### Calculated mean nearest-neighbour distance and formation energy of crystals that contain bismuth

For 15 crystals that contain bismuth, the mean nearest-neighbour distance and formation energy were computed with MACE-MPA-0, using MACE 0.3.16. The results are given in the table. The mean atomic mass in the table is not a result of the calculations. It follows directly from the formula. A word of caution: calculations like these cannot show whether all of these crystals can be made, and a few of them exist only on paper.

| crystal | structure | mean nearest-neighbour distance (Å) | formation energy (eV/atom) | mean atomic mass (u) |
|---|---|---|---|---|
| InBi | NiAs type | 3.1704 | 0.06 | 161.90 |
| Cd2Bi | P-6m2 | 3.1762 | 0.09 | 144.60 |
| Lu2BiN | P4/nmm | 2.4611 | -1.30 | 143.23 |
| Ba4BiP | Cmcm | 3.4420 | -0.72 | 131.55 |
| Ge2BiSb3Se8 | C222 | 2.8242 | -0.18 | 96.52 |
| Ba2Bi2O5 | P2_1/c | 2.2501 | -2.06 | 85.85 |
| ZrPbBi2O6 | R32 | 2.1693 | -1.70 | 81.24 |
| Na4BiSb3Se8 | R-3m | 2.9563 | -0.67 | 81.12 |
| Ba2ScBiO6 | R-3 | 2.2691 | -2.56 | 62.46 |
| KBiO3 | cubic perovskite | 2.3322 | -1.24 | 59.21 |
| Si3Bi4O12 | I-43d | 1.7661 | -2.20 | 58.53 |
| Ti2Bi2O7 | Fd-3m | 2.0620 | -2.37 | 56.88 |
| KSrNbBiO6 | F-43m | 2.2285 | -2.24 | 52.46 |
| NaSrNbBiO6 | F-43m | 2.2225 | -2.19 | 50.85 |
| Ca2NbBiO6 | Pmm2 | 2.0700 | -2.47 | 47.80 |

The mean nearest-neighbour distance and the formation energy tend to go together in this table: a larger mean nearest-neighbour distance usually comes with a higher formation energy. Ba2ScBiO6 and ZrPbBi2O6 go against this trend. Ba2ScBiO6 has the larger mean nearest-neighbour distance of the two (2.2691 Å against 2.1693 Å), yet its formation energy (-2.56 eV/atom) is lower than that of ZrPbBi2O6 (-1.70 eV/atom). Ba4BiP and InBi do not follow the tendency either. Although the mean nearest-neighbour distance of Ba4BiP is larger (3.4420 Å versus 3.1704 Å), Ba4BiP has a formation energy that is lower than that of InBi, -0.72 eV/atom versus 0.06 eV/atom. Looking at the formation energy column, the largest value is 0.09 eV/atom for Cd2Bi and the smallest is -2.56 eV/atom for Ba2ScBiO6.